Numerical results for molybdenum vacancies: density of states near the Fermi level and defect formation energy

The table lists the calculated density of states near the Fermi level and defect formation energy of 12 molybdenum vacancies. All values were obtained with PBEsol in VASP.

| crystal | crystal structure | defect | DOS within 0.4 eV of the Fermi level (states/eV per atom) | defect formation energy (eV) |
|---|---|---|---|---|
| TiMoCN | P3m1 | Mo vacancy (next to 3 C and 3 N), cell of 31 atoms | 0.5 | 5.286 |
| CrMo2N3 | P-6m2 | Mo vacancy, cell of 23 atoms | 0.6 | 0.690 |
| Nb2Mo2CN3 | P3m1 | Mo vacancy (next to 6 N), cell of 31 atoms | 0.4 | 3.418 |
| W2MoN3 | P-6m2 | Mo vacancy, cell of 23 atoms | 0.5 | -0.809 |
| TaW2MoN4 | P3m1 | Mo vacancy, cell of 31 atoms | 0.5 | 1.359 |
| AlMoB | Cmcm | Mo vacancy, cell of 29 atoms | 0.3 | 2.886 |
| TaV2MoC4 | C2/m | Mo vacancy, cell of 31 atoms | 0.4 | 3.135 |
| ZrHfMo4 | F-43m | Mo vacancy, cell of 23 atoms | 0.8 | 3.430 |
| MoP | NiAs type | Mo vacancy, +1% biaxial strain in the (0001) plane, cell of 35 atoms | 0.4 | 0.511 |
| ZrMoN2 | P-6m2 | Mo vacancy, cell of 31 atoms | 0.4 | 0.194 |
| RuMo | WC type | Mo vacancy, +1.6% biaxial strain in the (0001) plane, cell of 35 atoms | 1.1 | 2.823 |
| ReMoTe2S2 | Imm2 | Mo vacancy, cell of 23 atoms | 0.4 | 2.921 |

In this set, the defect formation energy does not follow the density of states near the Fermi level in any clear way. Of all entries, the Mo vacancy in TiMoCN has the highest defect formation energy (5.286 eV) and the Mo vacancy in W2MoN3 the lowest defect formation energy (-0.809 eV). Splitting the table gives 3 crystals that contain carbon, with a mean defect formation energy of 3.946 eV. The other crystals average 1.556 eV.

Each defect is neutral, and its energy assumes that atoms are exchanged with the pure elements.